Formation energy, density of states near the Fermi level and Fermi velocity for a set of crystals that contain vanadium

The table below lists the formation energy, density of states near the Fermi level and Fermi velocity of 10 crystals that contain vanadium, calculated with PBEsol in VASP.

| crystal | formation energy (eV/atom) | DOS within 0.2 eV of the Fermi level (states/eV per atom) | mean Fermi velocity (×10⁵ m/s) |
|---|---|---|---|
| TiVC2 (R-3m) | -0.74 | 0.40 | 4.211 |
| VMoB2 (Amm2) | -0.75 | 0.45 | 4.519 |
| NbVN (P3m1) | -0.98 | 0.47 | 4.620 |
| TiVGe2 (Cmmm) | -0.34 | 0.69 | 3.130 |
| VMnP2 (P-3m1) | -0.75 | 0.73 | 2.540 |
| ScVGa2 (Pmmm) | -0.37 | 0.74 | 2.960 |
| VGe2Sb (R3m) | 0.16 | 0.75 | 2.505 |
| VW (Cmmm) | -0.07 | 0.86 | 5.064 |
| VCo (CsCl type) | -0.08 | 1.09 | 2.610 |
| Ti2V (P-6m2) | 0.09 | 1.41 | 2.151 |

The lowest formation energy is obtained for NbVN (-0.98 eV/atom) and the highest formation energy for VGe2Sb (0.16 eV/atom). Where a crystal has a higher formation energy than another, its density of states near the Fermi level is in most cases higher as well. A counterexample is given by TiVC2 and NbVN. Although TiVC2 has the higher formation energy (-0.74 eV/atom against -0.98 eV/atom), a lower density of states near the Fermi level is obtained for it (0.40 states/eV per atom against 0.47 states/eV per atom).